We calculated the elastic constant C11, lattice parameter a and Young's modulus of 6 crystals of space group Pm-3m that contain tellurium using PBE as implemented in the unnamed plane-wave code. The table below collects the values.

```
crystal   C11 (GPa)   a (Å)  Young's modulus (GPa)
MnSn3Te4        114  6.2810                  65.55
Li3TlTe3         52  6.0252                  26.04
SrSn3Te4        101  6.4992                  56.34
ZnSn3Te4        110  6.2681                  62.15
CdSn3Te4        105  6.3343                  59.24
Na3TlTe3         44  6.3117                  15.21
```

The elastic constant C11 ranged from 44 GPa for Na3TlTe3 to 114 GPa for MnSn3Te4. Sorting the crystals by elastic constant C11 gave exactly the same order as sorting them by Young's modulus, without exception.